## Results for the shear modulus, transverse speed of sound and density of crystals of space group P-43m that contain arsenic

We calculated the shear modulus, transverse speed of sound and density of 8 crystals of space group P-43m that contain arsenic with PBEsol, using VASP 6.6.1, and collected the results in the table below.

| crystal | shear modulus (GPa) | transverse speed of sound (km/s) | density (g/cm³) |
|---|---|---|---|
| Li4ZnCd3As4 | 34.58 | 2.576 | 5.211 |
| Li4Mg4BiAs3 | 32.55 | 2.964 | 3.706 |
| GaB3As4 | 89.51 | 4.107 | 5.305 |
| B4Sb3As | 92.81 | 3.942 | 5.973 |
| Ga4As3N | 43.82 | 2.810 | 5.549 |
| Al4As3N | 45.82 | 3.472 | 3.800 |
| B4As3N | 148.20 | 5.376 | 5.127 |
| In4As3N | 25.30 | 2.068 | 5.918 |

The density ranged from 3.706 g/cm³ for Li4Mg4BiAs3 to 5.973 g/cm³ for B4Sb3As. Within this set of crystals, the density showed no clear dependence on the transverse speed of sound. The density did not vary monotonically down the group in the series B4As3N 5.127 g/cm³, Al4As3N 3.800 g/cm³, Ga4As3N 5.549 g/cm³, In4As3N 5.918 g/cm³.